The following table reports calculated mean nearest-neighbour distance and formation energy for 12 crystals of two elements, obtained with r2SCAN in VASP.

| crystal | structure | mean nearest-neighbour distance (Å) | formation energy (eV/atom) |
|---|---|---|---|
| LuBi | rock salt | 3.10 | −0.93 |
| TiW7 | Cmmm | 2.74 | −0.02 |
| Al5W | P6_322 | 2.74 | −0.19 |
| NbW2 | CdI2 type | 2.73 | 0.40 |
| CoAg | NiAs type | 2.69 | 0.41 |
| HfS2 | fluorite | 2.68 | −1.44 |
| CuRh | WC type | 2.63 | 0.09 |
| WAs2 | I4/mcm | 2.56 | 0.15 |
| HfCo3 | R-3m | 2.50 | −0.14 |
| Ru3Ge2 | P-6m2 | 2.46 | 0.09 |
| Al3Co4 | I4/mmm | 2.46 | −0.27 |
| GeO2 | fluorite | 2.06 | −1.10 |

Among the crystals considered, LuBi has the largest mean nearest-neighbour distance (3.10 Å), whereas GeO2 has the smallest mean nearest-neighbour distance (2.06 Å). We find no evident connection between the mean nearest-neighbour distance and the formation energy for this set of crystals.